For 8 crystals that contain gold, the mean nearest-neighbour distance and formation energy were calculated with MACE-MPA-0. The calculations were run in MACE, and the results are collected in the table.

| crystal | structure | mean nearest-neighbour distance (Å) | formation energy (eV/atom) |
|---|---|---|---|
| Mn6GaAuC2 | P4/mmm | 2.1138 | -0.12 |
| Na3Au3Sb2 | R-3m | 2.9625 | -0.37 |
| NiAuPd2Ge2 | P-6m2 | 2.5754 | -0.18 |
| Mn6AlAuC2 | P4/mmm | 2.1064 | -0.14 |
| In4Cu7Au | P2/m | 2.6841 | 0.04 |
| Au3Bi2PS6 | P-3m1 | 2.7103 | 0.08 |
| Ga4InAuSe8 | F-43m | 2.6008 | -0.41 |
| MgAu2Sn2Pb | R3m | 2.8462 | -0.26 |

In this table, mean nearest-neighbour distance and formation energy do not appear to be related in any clear way. For NiAuPd2Ge2 and Ga4InAuSe8, almost equal values of mean nearest-neighbour distance are found, 2.5754 Å and 2.6008 Å, while the formation energy differs clearly: -0.18 eV/atom against -0.41 eV/atom. The largest mean nearest-neighbour distance in the table is found for Na3Au3Sb2 (2.9625 Å), the smallest for Mn6AlAuC2 (2.1064 Å).